Values of elastic constant C13 and transverse speed of sound are given for 13 crystals of space group P3m1. All were calculated with SevenNet-l3i5 in SevenNet 0.13.0.

\begin{tabular}{lrr}
\hline
crystal & C13 (GPa) & transverse speed of sound (km/s) \\
\hline
ZnCd2HgTe4 & 23.0 & 1.45 \\
In3Sb2As & 28.3 & 1.62 \\
MgZn2Se3 & 32.9 & 2.01 \\
GaInP2 & 33.6 & 2.83 \\
GaInAsN & 36.9 & 2.05 \\
Al3Ga3SbAs5 & 37.0 & 2.52 \\
Zn2CdHg3S6 & 39.0 & 1.67 \\
YAlO3 & 49.6 & 3.06 \\
ZrNbC & 90.1 & 3.05 \\
ScGaInN3 & 113.5 & 2.77 \\
Y2GaN3 & 113.6 & 1.97 \\
Ti2NbP2C & 148.6 & 3.63 \\
Ta2WCN2 & 212.8 & 3.26 \\
\hline
\end{tabular}

The transverse speed of sound is highest for Ti2NbP2C (3.63 km/s) and lowest for ZnCd2HgTe4 (1.45 km/s). Crystals with a higher transverse speed of sound tend to have a higher elastic constant C13. Against the trend, GaInP2, although its transverse speed of sound (2.83 km/s) is higher than that of Y2GaN3 (1.97 km/s), has an elastic constant C13 of 33.6 GPa, which is lower than the 113.6 GPa of Y2GaN3. Splitting the table into the 3 crystals that contain carbon and the rest gives a mean transverse speed of sound of 3.31 km/s for the first group and 2.19 km/s for the second.